This section reports calculated values of the elastic constant C13, Young's modulus, elastic constant C12 and elastic constant C33 for 7 crystals that contain tin. All calculations were carried out in VASP at the PBE level.

```
crystal   structure  C13 (GPa)  Young's modulus (GPa)  C12 (GPa)  C33 (GPa)
Si2Sn         I-4m2       43.2                  105.5         22        107
Sn4PbSe5     I4/mmm       11.6                   70.6         48        121
Si3Ge2Sn       P3m1       28.4                  106.9         36        143
SiGe3Sn2       P3m1       25.3                   82.5         31        110
Si5Sn          P31m       28.7                  126.1         42        178
SnO2         rutile      127.3                  216.6        140        375
MgSnN2         P3m1       62.9                  146.5         86        194
```

Of all crystals listed, SnO2 shows the highest Young's modulus (216.6 GPa). At the other end of the range stands Sn4PbSe5, with 70.6 GPa. Crystals with a higher Young's modulus tend to have a higher elastic constant C13 as well, although the relation is not strict. A counterexample is provided by Si3Ge2Sn and Si2Sn. The former has the higher Young's modulus, 106.9 GPa as opposed to 105.5 GPa, but the lower elastic constant C13, 28.4 GPa as opposed to 43.2 GPa.